Mean nearest-neighbour distance and surface energy of films that contain nitrogen

Below, the mean nearest-neighbour distance and surface energy of 12 films that contain nitrogen are shown. These values were obtained from MACE-MPA-0 calculations in MACE.

\begin{tabular}{lrrrr}
\hline
crystal & crystal structure & film & mean nearest-neighbour distance (Å) & surface energy (J/m²) \\
\hline
Ca2N(11-20) & R-3m & 8.9 Å & 2.27 & 0.8 \\
ZrTiNbN3(010) & Imm2 & 4.4 Å & 2.18 & 1.4 \\
GaInSbN(11-20) & R3m & 7.8 Å & 2.16 & 0.3 \\
HfVN2(11-20) & P-6m2 & 8.8 Å & 2.04 & 1.8 \\
NbCr2WN2(100) & P4/nmm & 9.0 Å & 2.04 & 2.5 \\
HfTiN(100) & Pmn2\_1 & 4.7 Å & 2.03 & 2.2 \\
InAlN2(11-20) & R-3m & 9.2 Å & 1.98 & 1.3 \\
Al3AsN2(100) & Imm2 & 6.6 Å & 1.95 & 1.0 \\
ScGaN2(11-20) & R3m & 6.6 Å & 1.94 & 1.2 \\
Al3GaPN3(11-20) & P3m1 & 8.2 Å & 1.93 & 1.1 \\
AlGa5N6(10-10) & P31m & 9.6 Å & 1.90 & 1.6 \\
Si2N2O(010) & Cmc2\_1 & 8.2 Å & 1.65 & 2.0 \\
\hline
\end{tabular}

The mean nearest-neighbour distance and the surface energy are not related in any clear way here. The surface energy ranges from 0.3 J/m² for GaInSbN(11-20) to 2.5 J/m² for NbCr2WN2(100). The crystals that contain gallium number 4. A mean surface energy of 1.1 J/m² is found for them, against 1.6 J/m² for the rest.